Computed values of elastic constant C12, minimum optical phonon frequency, volume per atom and maximum zone-centre phonon frequency without LO shift for crystals of space group R-3m that contain oxygen

Listed in the table are the elastic constant C12, minimum optical phonon frequency, volume per atom and maximum zone-centre phonon frequency without LO shift of 20 crystals of space group R-3m that contain oxygen, computed with MACE-MPA-0 using the MACE 0.3.16 code.

| crystal | C12 (GPa) | min. optical phonon at Γ (cm⁻¹) | volume per atom (Å³) | max. phonon at Γ, no LO shift (cm⁻¹) |
|---|---|---|---|---|
| In3AgO2 | 42.3 | -69.12 | 22.1 | 465 |
| Na2Li2TeO | 40.5 | -242.53 | 20.9 | 424 |
| Na7AgO4 | 30.8 | -104.14 | 20.9 | 479 |
| Na3AgO2 | 31.3 | -78.39 | 20.6 | 468 |
| CsPd2O3 | 46.0 | 52.19 | 19.4 | 458 |
| RbBiO2 | 42.4 | -80.94 | 19.3 | 358 |
| Ga2HgPb2O6 | 57.8 | -110.80 | 17.7 | 676 |
| LaCuPO | 85.9 | 75.05 | 17.5 | 383 |
| Na2Li2SO | 42.5 | -211.63 | 16.9 | 400 |
| NaCu3O2 | 74.5 | 36.45 | 14.8 | 629 |
| Cu3AgO2 | 67.9 | 57.33 | 14.5 | 587 |
| YSb5O12 | 60.3 | 53.44 | 14.2 | 759 |
| Li7AgO4 | 42.3 | -89.77 | 13.5 | 796 |
| Li7AuO4 | 40.5 | -116.18 | 13.3 | 794 |
| Ca2HgB2O6 | 104.8 | -181.59 | 13.0 | 1177 |
| Al6C3O2 | 127.5 | 85.82 | 12.1 | 739 |
| CaNiO2 | 104.2 | 168.23 | 11.5 | 517 |
| Zn2Ga3InO8 | 114.9 | 98.59 | 11.4 | 618 |
| MgZn4O5 | 125.6 | 75.29 | 10.1 | 531 |
| Mg4Zn3O7 | 100.2 | 66.52 | 9.9 | 572 |

Al6C3O2 stands out with the highest elastic constant C12 in the table (127.5 GPa), while the lowest elastic constant C12 belongs to Na7AgO4 (30.8 GPa). Crystals with a higher elastic constant C12 tend to have a smaller volume per atom, although the trend is not strict. Ga2HgPb2O6 and Li7AuO4 are an example that does not fit. Although the elastic constant C12 of Ga2HgPb2O6 is higher (57.8 GPa, versus 40.5 GPa for Li7AuO4), its volume per atom is larger (17.7 Å³, versus 13.3 Å³). LaCuPO and Li7AgO4 likewise do not follow this pattern. With 85.9 GPa, LaCuPO has a higher elastic constant C12 than Li7AgO4, which has 42.3 GPa, but the volume per atom of LaCuPO (17.5 Å³) is larger than that of Li7AgO4 (13.5 Å³). The elastic constant C12 of In3AgO2, 42.3 GPa, is close to the 42.5 GPa of Na2Li2SO, but the two crystals are clearly apart in volume per atom, with 22.1 Å³ and 16.9 Å³. Taking the mean elastic constant C12 of the 3 crystals that contain zinc gives 113.6 GPa, and the same mean for all the others gives 61.3 GPa. A negative value in the phonon table should not be read as a real frequency below zero. It stands for an imaginary frequency, and that is a sign that the structure is unstable in this form.